Calculated minimum direct gaps of crystals that contain silicon

The table below gives the minimum direct gaps of 13 crystals that contain silicon, as calculated with PBE0@PBE in GPAW 26.7.0. These calculations start from structures that had been relaxed with PBEsol. Unlike the other columns, the mean atomic mass requires no calculation, being fixed by the formula.

```json
[
  {"crystal": "K2Si2O5", "structure": "I4_1/a", "minimum direct gap (eV)": 7.0, "mean atomic mass (u)": 24},
  {"crystal": "Si2GeN4", "structure": "Cc", "minimum direct gap (eV)": 5.8, "mean atomic mass (u)": 26},
  {"crystal": "SiGeO4", "structure": "P-42_1m", "minimum direct gap (eV)": 5.7, "mean atomic mass (u)": 27},
  {"crystal": "Si3SnO8", "structure": "C2", "minimum direct gap (eV)": 6.2, "mean atomic mass (u)": 28},
  {"crystal": "ZrSi2GeO8", "structure": "P3m1", "minimum direct gap (eV)": 6.7, "mean atomic mass (u)": 29},
  {"crystal": "ZrSi2SnO8", "structure": "P3m1", "minimum direct gap (eV)": 5.7, "mean atomic mass (u)": 33},
  {"crystal": "Si14GeSn", "structure": "P-42m", "minimum direct gap (eV)": 1.5, "mean atomic mass (u)": 37},
  {"crystal": "SiGeSn2O8", "structure": "Pmmm", "minimum direct gap (eV)": 3.6, "mean atomic mass (u)": 39},
  {"crystal": "Si7Sn", "structure": "P-4m2", "minimum direct gap (eV)": 1.4, "mean atomic mass (u)": 39},
  {"crystal": "Zr5SiN8", "structure": "I-4", "minimum direct gap (eV)": 3.3, "mean atomic mass (u)": 43},
  {"crystal": "Si2Ge", "structure": "Imma", "minimum direct gap (eV)": 2.2, "mean atomic mass (u)": 43},
  {"crystal": "Hf2SiGeO8", "structure": "Cmmm", "minimum direct gap (eV)": 4.2, "mean atomic mass (u)": 49},
  {"crystal": "SiGe", "structure": "P3m1", "minimum direct gap (eV)": 1.9, "mean atomic mass (u)": 50}
]
```

As a rule, the minimum direct gap and the mean atomic mass move in opposite directions in this table, although individual crystals may depart from this. Compare Hf2SiGeO8 and Si14GeSn: the minimum direct gap is larger for Hf2SiGeO8 (4.2 eV against 1.5 eV), whereas the mean atomic mass of Hf2SiGeO8 is higher (49 u against 37 u). This does not follow the tendency. The values of minimum direct gap lie between 1.4 eV, found for Si7Sn, and 7.0 eV, found for K2Si2O5.